For 12 crystals with the rock-salt structure, the table gives the band gap and entropy at 298 K as we calculate them with LDA, using VASP.

```
crystal	band gap (eV)	entropy at 298 K (J/(K·mol of atoms))
AlN	4.7	9.89
TiN	0.0	14.11
TaC	0.0	20.61
MgS	2.7	24.67
ScS	0.0	25.65
LiCl	6.5	27.31
CaSe	1.7	33.86
LiI	4.3	40.26
SrTe	1.4	44.84
SnSe	0.0	45.86
SnTe	0.0	49.30
PbTe	0.6	53.22
```

In this table, band gap and entropy at 298 K show no clear relation.

With LDA, calculated band gaps tend to fall below measured values.